**Calculated density and lattice parameter a of crystals of space group Fm-3m that contain boron**

We calculated the density and lattice parameter a of 10 crystals of space group Fm-3m that contain boron with PBEsol, using VASP, and collected the results in the table below.

| crystal | density (g/cm³) | a (Å) |
|---|---|---|
| Ni20Sn3B6 | 9.0 | 10.5569 |
| ThB12 | 5.6 | 7.5634 |
| Sc6TlSnB2 | 5.2 | 9.2339 |
| LaGdB12 | 5.1 | 8.2214 |
| GdB12 | 4.6 | 7.4739 |
| Sc6InSnB2 | 4.4 | 9.2379 |
| ZrB12 | 3.7 | 7.3678 |
| ScB12 | 2.9 | 7.3781 |
| CsB3H3 | 2.7 | 9.4300 |
| KB3H3 | 1.5 | 8.7031 |

The highest density belongs to Ni20Sn3B6 (9.0 g/cm³), the lowest density to KB3H3 (1.5 g/cm³). The lattice parameter a does not follow the density in any clear way. In the table, 3 crystals contain tin. Their mean density is 6.2 g/cm³, compared with 3.7 g/cm³ for the rest.